Change in volume per atom, distance to the site's neighbours and maximum atomic spin moment of zinc-doped crystals

The following table summarizes the change in volume per atom, distance to the site's neighbours and maximum atomic spin moment of 10 zinc-doped crystals, as calculated with VASP 6.6.1 at the PBEsol level.

```
crystal	crystal structure	defect	change in volume (%)	mean distance to neighbours (Å)	max. spin moment of an atom (μB)
LiVPO5	Pnma	Zn-doped, cell of 32 atoms	0.494	2.10	1.23
MnPt	P4/mmm	Zn-doped, cell of 32 atoms	-0.503	2.72	3.71
AlN	zinc blende	Zn-doped, cell of 54 atoms	0.506	2.00	0.11
AlFe2O4	spinel	Zn-doped, cell of 28 atoms	-4.750	1.94	3.72
Ba3TiFe2O9	P-3m1	Zn-doped, cell of 30 atoms	1.216	2.08	2.20
Fe9Co7	Pm-3m	Zn-doped, cell of 32 atoms	0.454	2.47	2.66
ScAl2InO6	P-3m1	Zn-doped, cell of 30 atoms	1.679	2.00	0.10
Al2CoNi	P4/mmm	Zn-doped, cell of 32 atoms	1.601	2.53	0.48
NaF	rock salt	Zn-doped, cell of 32 atoms	1.090	2.35	0.36
Ba2CuClO2	R-3m	Zn-doped, cell of 24 atoms	0.671	1.82	0.09
```

A larger change in volume per atom is generally accompanied by a smaller maximum atomic spin moment, although the trend is not strict. This tendency does not hold for Zn-doped Ba3TiFe2O9 and Zn-doped AlN. Although Zn-doped Ba3TiFe2O9 has the larger change in volume per atom of the two (1.216 % against 0.506 %), its maximum atomic spin moment, 2.20 μB, is larger than that of Zn-doped AlN, 0.11 μB.

Among the crystals considered, Zn-doped ScAl2InO6 has the largest change in volume per atom, at 1.679 %, while the smallest change in volume per atom, -4.750 %, is obtained for Zn-doped AlFe2O4. For the 3 crystals that contain iron, the change in volume per atom averages -1.027 %, against 0.791 % for all other entries.